**A look at minimum direct gap, density and mean nearest-neighbour distance in crystals that contain indium**

What follows are the calculated minimum direct gap, density and mean nearest-neighbour distance of 14 crystals that contain indium. The method was rev-vdW-DF2, and the program was VASP 6.6.1.

```
crystal       structure  minimum direct gap (eV)  density (g/cm³)  mean nearest-neighbour distance (Å)
In2ICl             Amm2                    1.259            4.831                               3.0173
NaInBrCl           Amm2                    1.910            3.601                               2.8636
AlIn7Te8             Cm                    0.294            5.388                               2.7960
In5BiSe9             Cm                    0.925            6.256                               2.7219
InBr3               R-3                    2.397            4.719                               2.7139
InSe              P-6m2                    0.149            5.386                               2.6733
In8Se7S              Pm                    0.229            5.297                               2.6494
In4TeSeS2            Cm                    0.363            5.041                               2.6070
InP         zinc blende                    0.402            4.649                               2.5669
InS               P-6m2                    0.612            4.588                               2.5433
Ga4In4Se7S           Pm                    0.367            5.108                               2.5274
Ga2InSe3             Cm                    0.354            5.125                               2.5253
InCl3            P2_1/c                    2.822            3.239                               2.3756
In2Ge4O11           P-1                    0.896            4.222                               1.7985
```

The minimum direct gap is largest for InCl3 (2.822 eV) and smallest for InSe (0.149 eV). Look down the table, and a pattern appears. A larger minimum direct gap generally goes with a lower density. Compare In5BiSe9 with In4TeSeS2. The minimum direct gap is 0.925 eV for In5BiSe9 and 0.363 eV for In4TeSeS2. The density is 6.256 g/cm³ for In5BiSe9 and 5.041 g/cm³ for In4TeSeS2. So In5BiSe9 has the larger minimum direct gap but the higher density. Split the table in two. The 3 crystals that contain chlorine average 1.997 eV in minimum direct gap, and the remaining ones average 0.635 eV.